### Computed distance to the site's neighbours, change in volume per atom and density of states near the Fermi level of point defects in crystals that contain carbon

I ran LDA calculations in CP2K 2026.2 for 12 point defects in crystals that contain carbon, and the table gives the distance to the site's neighbours, change in volume per atom and density of states near the Fermi level that came out of them.

| crystal | crystal structure | defect | mean distance to neighbours (Å) | change in volume (%) | DOS within 0.4 eV of the Fermi level (states/eV per atom) |
|---|---|---|---|---|---|
| SiC | Cm | B-doped, cell of 30 atoms | 1.89 | 1.2 | 0.08 |
| Si7Ge4SnC4 | P3m1 | 14.3% Ga | 2.07 | 1.8 | 0.13 |
| GeSn3C2 | P6_3mc | 5.56% Ga | 2.13 | -1.5 | 0.14 |
| Si3GeC2 | I-4m2 | As-doped, cell of 30 atoms | 2.30 | 0.6 | 0.16 |
| Si5C | P-6m2 | Sn-doped, cell of 36 atoms | 2.45 | 1.6 | 0.16 |
| Si2GeC | R3m | B-doped, cell of 28 atoms | 2.04 | 1.9 | 0.17 |
| YCI | C2/m | 25% Sc | 2.44 | -3.0 | 0.25 |
| Ti5CN4 | R-3m | 20% Zr | 2.22 | 5.4 | 0.34 |
| MgZrCu2C2 | P4/mmm | 25% N | 1.87 | -1.5 | 0.39 |
| TiCrC2 | R-3m | Mo-doped, cell of 28 atoms | 2.09 | 2.0 | 0.50 |
| V2AlC | P6_3/mmc | 12.5% Zn | 2.77 | -0.1 | 0.53 |
| Ti2C | Fd-3m | 25% B | 2.13 | 2.1 | 0.58 |

As far as this table goes, the density of states near the Fermi level does not follow the change in volume per atom in any recognisable way. I find the largest change in volume per atom for Ti5CN4 with 20% Zr, 5.4 %, and the smallest for YCI with 25% Sc, -3.0 %.